Table of density of states near the Fermi level and maximum shift of a host atom for carbon vacancies in crystals that contain carbon

Below are the density of states near the Fermi level and maximum shift of a host atom of 11 carbon vacancies in crystals that contain carbon. All values were calculated with r2SCAN, using VASP 6.6.1.

```
crystal     crystal structure                                                     defect  DOS within 0.4 eV of the Fermi level (states/eV per atom)  max. shift of a host atom (Å)
Nb2PC                P6_3/mmc                                C vacancy, cell of 31 atoms                                                       0.31                           0.06
Si5Ge2C3                  R3m                  C vacancy (site 3 of 3), cell of 29 atoms                                                       0.19                           1.42
TaNb3C4                 Pm-3m        C vacancy (next to 4 Nb and 2 Ta), cell of 31 atoms                                                       0.36                           0.11
Ti2GeC               P6_3/mmc                                C vacancy, cell of 31 atoms                                                       0.47                           0.06
Hf2Ti4C3N3                 Cm        C vacancy (next to 1 Hf and 5 Ti), cell of 35 atoms                                                       0.28                           0.14
Ti3AlC                  Pm-3m                                C vacancy, cell of 39 atoms                                                       0.70                           0.06
SiGe2C                   P3m1                                C vacancy, cell of 35 atoms                                                       0.14                           1.55
TiNbAlC                 P-6m2                                C vacancy, cell of 31 atoms                                                       0.44                           0.06
Zr2HfAlC4                Pmmm  C vacancy (next to 2 Al, 2 Hf and 2 Zr), cell of 31 atoms                                                       0.21                           0.24
Ge7C                    P-43m                                C vacancy, cell of 31 atoms                                                       0.30                           0.12
Ta4C3                     R3m                  C vacancy (site 1 of 3), cell of 27 atoms                                                       0.37                           0.05
```

Crystals with a higher density of states near the Fermi level mostly have a smaller maximum shift of a host atom. Compare the C vacancy in Ti3AlC with the C vacancy in Ta4C3: the density of states near the Fermi level is 0.70 states/eV per atom and 0.37 states/eV per atom, so the C vacancy in Ti3AlC has the higher density of states near the Fermi level. The maximum shift of a host atom of the C vacancy in Ti3AlC (0.06 Å) is nevertheless larger than that of the C vacancy in Ta4C3 (0.05 Å). Averaged over the 4 crystals that contain titanium, the density of states near the Fermi level is 0.47 states/eV per atom. Averaged over the others, it is 0.27 states/eV per atom. In the table, the C vacancy in Ti3AlC has the highest density of states near the Fermi level, at 0.70 states/eV per atom, and the C vacancy in SiGe2C has the lowest density of states near the Fermi level, at 0.14 states/eV per atom.